Computed transverse speed of sound and lattice parameter a for a set of crystals of the Cu3Au type

This section reports the transverse speed of sound and lattice parameter a of 8 crystals of the Cu3Au type. The values were calculated with VASP, using PBEsol.

| crystal | transverse speed of sound (km/s) | a (Å) |
|---|---|---|
| K3Ag | 1.34 | 5.63 |
| ThPb3 | 1.36 | 4.84 |
| Au3Pb | 0.57 | 4.28 |
| ZrPt3 | 2.60 | 4.00 |
| ZrPd3 | 2.88 | 3.97 |
| Ir3Ru | 3.53 | 3.82 |
| Ni3Pb | 2.45 | 3.75 |
| ZrNi3 | 2.83 | 3.70 |

Of the crystals listed, Ir3Ru has the highest transverse speed of sound, 3.53 km/s, and Au3Pb has the lowest transverse speed of sound, 0.57 km/s. An inverse relation between lattice parameter a and transverse speed of sound is observed: a larger lattice parameter a mostly goes with a lower transverse speed of sound. Compare ZrPd3 and Ni3Pb: the lattice parameter a is larger for ZrPd3 (3.97 Å against 3.75 Å), whereas the transverse speed of sound of ZrPd3 is higher (2.88 km/s against 2.45 km/s). This does not follow the tendency. Similarly, the results for Ir3Ru and ZrNi3 do not fit the tendency. With 3.82 Å and 3.70 Å, respectively, the lattice parameter a is larger for Ir3Ru, but the transverse speed of sound of Ir3Ru, 3.53 km/s, is higher than that of ZrNi3, 2.83 km/s. No steady trend of the transverse speed of sound is observed on going down the group in ZrNi3 2.83 km/s, ZrPd3 2.88 km/s, ZrPt3 2.60 km/s. The mean transverse speed of sound is 1.46 km/s among the 3 crystals that contain lead and 2.64 km/s among those that do not.